# Films with (001) faces: mean nearest-neighbour distance and surface energy

Each row gives one of 12 films with (001) faces. The columns hold the mean nearest-neighbour distance and surface energy, as calculated with PET-OMAD-S in UPET.

```
crystal       crystal structure    film  mean nearest-neighbour distance (Å)  surface energy (J/m²)
Ru2SiGe(001)               P2_1  14.3 Å                               2.3941                   2.43
SrS(001)              rock salt   9.0 Å                               2.9532                   0.43
CoGe(001)                 P2_13   7.0 Å                               2.3321                   1.51
SiGeO4(001)              P2_1/c   7.1 Å                               1.7042                   1.77
TiNbN2(001)            I4_1/amd   8.6 Å                               2.1075                   1.09
ZrTa2C3(001)             I4/mmm   6.8 Å                               2.1952                   1.93
NbPdSi(001)                Pnma  15.0 Å                               2.4925                   2.34
WSi2(001)                I4/mmm   3.9 Å                               2.5627                   2.47
CaMoO4(001)              I4_1/a   5.5 Å                               1.8599                   0.44
PtSn4(001)                 Ccce  13.1 Å                               2.6977                   0.77
Sn4S5(001)                 I4/m   8.3 Å                               2.6549                   0.29
LaNbO4(001)              I4_1/a   8.8 Å                               1.9544                   0.38
```

Of all entries, SrS(001) shows the largest mean nearest-neighbour distance (2.9532 Å). The smallest mean nearest-neighbour distance belongs to SiGeO4(001) (1.7042 Å). In this set, the surface energy does not follow the mean nearest-neighbour distance in any clear way.